For 11 crystals of three elements, the formation energy and mean nearest-neighbour distance given below were obtained from LDA calculations performed in the unnamed plane-wave code. Unlike the other quantities, the mean atomic mass is obtained from the formula rather than from the calculations.

| crystal | structure | formation energy (eV/atom) | mean nearest-neighbour distance (Å) | mean atomic mass (u) |
|---|---|---|---|---|
| Ni2CuAu5 | P2/m | 0.090 | 2.632 | 146 |
| Pt2SiGe | Pmc2_1 | −0.610 | 2.420 | 123 |
| NiRuGe2 | Pmc2_1 | −0.341 | 2.362 | 76 |
| ZrHfO4 | I-4m2 | −3.770 | 2.044 | 56 |
| Zr2CN | P4/mmm | −1.587 | 2.291 | 52 |
| GaIn3O6 | R3 | −1.922 | 2.026 | 51 |
| HfTiO4 | P-4m2 | −3.522 | 1.967 | 48 |
| Sc2GaP3 | P-6m2 | −0.902 | 2.584 | 42 |
| Si6Ge5C5 | Cm | 0.461 | 1.964 | 37 |
| Si12SnC3 | I-4m2 | 0.338 | 2.070 | 31 |
| GaAl3N4 | Amm2 | −1.421 | 1.864 | 26 |

The mean nearest-neighbour distance ranges from 1.864 Å for GaAl3N4 to 2.632 Å for Ni2CuAu5. Across the table, mean nearest-neighbour distance and mean atomic mass tend to increase together: crystals with a larger mean nearest-neighbour distance mostly have a higher mean atomic mass.

The tendency does not hold for Sc2GaP3 relative to ZrHfO4: with 2.584 Å against 2.044 Å, Sc2GaP3 has the larger mean nearest-neighbour distance, but its mean atomic mass of 42 u is lower than that of ZrHfO4, 56 u. Si12SnC3 and HfTiO4 do not follow the tendency either. The mean nearest-neighbour distance of Si12SnC3 (2.070 Å) is larger than that of HfTiO4 (1.967 Å), and the mean atomic mass of Si12SnC3 (31 u) is nevertheless lower than that of HfTiO4 (48 u).